Calculations with rSCAN in VASP 6.6.1 gave the mean nearest-neighbour distance and formation energy of 9 crystals of two elements, which are listed in the table. The mean atomic masses were derived from the formulas alone.

\begin{tabular}{lrrrr}
\hline
crystal & structure & mean nearest-neighbour distance (Å) & formation energy (eV/atom) & mean atomic mass (u) \\
\hline
SnC & zinc blende & 2.185 & 0.700 & 65 \\
GeSn & Imm2 & 2.621 & 0.057 & 96 \\
SnTe2 & Fd-3m & 2.970 & -0.115 & 125 \\
Al5W & P6\_322 & 2.734 & -0.189 & 53 \\
HfB12 & Fm-3m & 1.751 & -0.207 & 24 \\
ZrB12 & Fm-3m & 1.759 & -0.238 & 17 \\
Pt7Si4 & P-6m2 & 2.435 & -0.406 & 134 \\
Zr3C & R-3c & 2.304 & -0.495 & 71 \\
SnO2 & rutile & 2.056 & -1.972 & 50 \\
\hline
\end{tabular}

Across the table, the mean nearest-neighbour distance ranged from 1.751 Å for HfB12 to 2.970 Å for SnTe2. Where the mean nearest-neighbour distance was larger, the mean atomic mass was usually higher too. Against this, Al5W had a larger mean nearest-neighbour distance than Pt7Si4 (2.734 Å and 2.435 Å), while its mean atomic mass was lower (53 u and 134 u).